Crystals that contain tellurium compared by mean nearest-neighbour distance and elastic constant C12

For 14 crystals that contain tellurium, the mean nearest-neighbour distance and elastic constant C12 given here were calculated with PBEsol, using VASP.

```
crystal	mean nearest-neighbour distance (Å)	C12 (GPa)
InBiTe2 (R-3m)	3.170	18.39
Ba2ZnTeO6 (Fm-3m)	2.154	108.13
Ga2TeS (R-3m)	2.707	54.03
Cd2HgTe2Se (P3m1)	2.728	34.54
LuTlTe2 (R-3m)	3.105	17.28
HfRuTe (half-Heusler)	2.692	115.89
Zn3TeS2 (P3m1)	2.365	43.78
AgInTe2 (P-4m2)	2.757	29.88
Zn2TeSe (P-4m2)	2.507	27.36
CdHgTeS (P4/mmm)	2.861	60.34
CdTe (zinc blende)	2.812	35.59
Ge2PbTe3 (P-3m1)	3.009	17.31
Hg4Te3Se (P-4m2)	2.769	26.60
Al2TeC (P-4m2)	2.180	60.13
```

In general, a larger mean nearest-neighbour distance goes together with a lower elastic constant C12 in this set, although the relation is not strict. An exception is CdHgTeS compared with Zn2TeSe: its mean nearest-neighbour distance is larger, 2.861 Å against 2.507 Å, yet its elastic constant C12, 60.34 GPa, is higher than the 27.36 GPa of Zn2TeSe.